### Worked example: lattice parameter c, density and volume per atom of crystals of space group Cmcm that contain tellurium

Here we look at 6 crystals of space group Cmcm that contain tellurium. Their lattice parameter c, density and volume per atom were calculated with PET-OMat-S, using UPET 0.3.1, and are collected in the table. No calculation is needed for the mean atomic mass, which is determined by the formula alone.

```json
[
  {"crystal": "Rh3Te2", "mean atomic mass (u)": 112.8, "c (Å)": 7.802, "density (g/cm³)": 10.2, "volume per atom (Å³)": 18.3},
  {"crystal": "Zr3Te2Se", "mean atomic mass (u)": 101.3, "c (Å)": 7.746, "density (g/cm³)": 7.4, "volume per atom (Å³)": 22.9},
  {"crystal": "AuTe2Cl", "mean atomic mass (u)": 121.9, "c (Å)": 8.742, "density (g/cm³)": 7.1, "volume per atom (Å³)": 28.4},
  {"crystal": "Na2LiTe3", "mean atomic mass (u)": 72.6, "c (Å)": 6.113, "density (g/cm³)": 3.9, "volume per atom (Å³)": 30.7},
  {"crystal": "Ga2Tl2Te3Se", "mean atomic mass (u)": 126.2, "c (Å)": 6.851, "density (g/cm³)": 6.7, "volume per atom (Å³)": 31.4},
  {"crystal": "Pb3Te2S", "mean atomic mass (u)": 151.5, "c (Å)": 6.418, "density (g/cm³)": 7.7, "volume per atom (Å³)": 32.8}
]
```

On the whole, the lattice parameter c decreases as the volume per atom increases. Not every pair follows this. Although AuTe2Cl has a larger volume per atom than Rh3Te2 (28.4 Å³ against 18.3 Å³), its lattice parameter c is larger (8.742 Å against 7.802 Å). The lattice parameter c ranges from 6.113 Å for Na2LiTe3 up to 8.742 Å for AuTe2Cl.